## Minimum direct gaps for a set of crystals of space group P-4m2

Below are the minimum direct gaps of 10 crystals of space group P-4m2. They come from HSE06 calculations in PySCF 2.15.1. All geometries had been optimized with PBEsol before this work. Mean atomic masses are taken from the formula alone.

| crystal | minimum direct gap (eV) | mean atomic mass (u) |
|---|---|---|
| CdHgS2 | 0.9 | 94.28 |
| HfSnO4 | 3.4 | 60.20 |
| AlBSb2 | 0.6 | 70.33 |
| In4As3P | 0.4 | 89.38 |
| AlBN2 | 4.4 | 16.45 |
| ScAlN2 | 4.2 | 24.99 |
| HfTiO4 | 3.9 | 48.39 |
| Al4As3P | 2.2 | 45.46 |
| Ga4As3P | 1.5 | 66.83 |
| Cd4Se3S | 1.4 | 89.83 |

Crystals with a higher mean atomic mass tend to have a smaller minimum direct gap. CdHgS2 and In4As3P go against this trend. The mean atomic mass of CdHgS2 is higher (94.28 u against 89.38 u). Yet its minimum direct gap is larger: 0.9 eV against 0.4 eV.